The table lists the volume per atom, net spin moment per atom and density of 7 crystals of three elements, which we calculate with HISS in the unnamed plane-wave code.

```
crystal  structure  volume per atom (Å³)  net moment per atom (μB)  density (g/cm³)
TiAlAg2     P4/mmm                16.911                      0.35              7.1
V2WO6     P4_2/mnm                10.516                      0.44              6.7
TiAlCu2     P4/mmm                13.758                      0.26              6.1
BaCo2O3       Cmmm                14.552                      0.33              5.8
SrCuO2        Cmcm                13.721                      0.25              5.5
VSnO4       Pmn2_1                11.869                      0.17              5.4
TiVO4       Pmn2_1                10.865                      0.17              4.1
```

The density and the net spin moment per atom follow a common tendency, with a higher density generally going with a larger net spin moment per atom. The tendency does not hold for TiAlAg2 and V2WO6. With a density of 7.1 g/cm³, TiAlAg2 exceeds V2WO6 (6.7 g/cm³) in this respect, but its net spin moment per atom of 0.35 μB is smaller than that of V2WO6, which is 0.44 μB.